### Debye temperature, bulk modulus and density in crystals that contain oxygen, calculated values

The table lists 7 crystals that contain oxygen. For each crystal it gives the Debye temperature, bulk modulus and density. All values were calculated with SevenNet-0 in SevenNet.

\begin{tabular}{lrrr}
\hline
crystal & elastic Debye temperature (K) & bulk modulus (GPa) & density (g/cm³) \\
\hline
MgZn3Cd2O6 (R3) & 335.24 & 112 & 5.42 \\
LaGa2Ag3O6 (C2/m) & 307.86 & 112 & 6.62 \\
Sr2HfTaO6 (P4/mmm) & 425.93 & 162 & 7.56 \\
LiGe2BiO6 (P4/mmm) & 539.37 & 168 & 6.92 \\
Mg2TiSiO6 (R-3) & 698.94 & 169 & 3.73 \\
ZrHfSn2O8 (P2\_1) & 492.79 & 179 & 6.84 \\
YTaSi2O8 (I-4m2) & 575.36 & 198 & 5.54 \\
\hline
\end{tabular}

Crystals with a higher Debye temperature mostly have a higher bulk modulus as well. This is a tendency, not a strict rule. LiGe2BiO6 and ZrHfSn2O8 go against this tendency. LiGe2BiO6 has the higher Debye temperature, 539.37 K against 492.79 K. Yet its bulk modulus is lower, 168 GPa against 179 GPa.